The density, volume per atom and minimum direct gap of 14 crystals of space group R-3m have been calculated with PBEsol, using Quantum ESPRESSO 7.5. The results are collected in the following table.

| crystal | density (g/cm³) | volume per atom (Å³) | minimum direct gap (eV) |
|---|---|---|---|
| NaScS2 | 2.8 | 19.7 | 2.4 |
| BP | 3.0 | 11.6 | 2.3 |
| NaInCl4 | 3.3 | 23.7 | 2.4 |
| NaIF2 | 3.5 | 22.6 | 2.7 |
| MgO | 3.5 | 9.5 | 4.0 |
| Cs2CdS2O6 | 4.7 | 17.4 | 3.5 |
| NaLaTe2 | 5.2 | 33.5 | 2.0 |
| Sn2SO3 | 5.3 | 16.5 | 1.8 |
| YAgS2 | 5.3 | 20.3 | 2.0 |
| YTeF | 5.5 | 23.6 | 0.7 |
| CaHfN2 | 8.0 | 12.8 | 1.2 |
| MgHfN2 | 8.6 | 11.1 | 2.3 |
| SrHfN2 | 8.7 | 14.0 | 0.8 |
| HgPbO2 | 9.0 | 20.4 | 1.8 |

The smallest minimum direct gap was calculated for YTeF and the largest for MgO, with values of 0.7 eV and 4.0 eV respectively. Where the density is higher, the minimum direct gap is mostly smaller.

Against the trend, a higher density is found for Cs2CdS2O6 than for BP (4.7 g/cm³ and 3.0 g/cm³), whereas the minimum direct gap of Cs2CdS2O6 is larger: 3.5 eV, compared with 2.3 eV. Among the crystals, 4 contain oxygen. Their mean minimum direct gap is 2.8 eV, against 1.9 eV for the remainder. A steady fall of the minimum direct gap is found down the group in the series MgHfN2 2.3 eV, CaHfN2 1.2 eV, SrHfN2 0.8 eV. Although MgHfN2 and SrHfN2 have almost equal densities (8.6 g/cm³ and 8.7 g/cm³), their minimum direct gaps are clearly different, at 2.3 eV and 0.8 eV.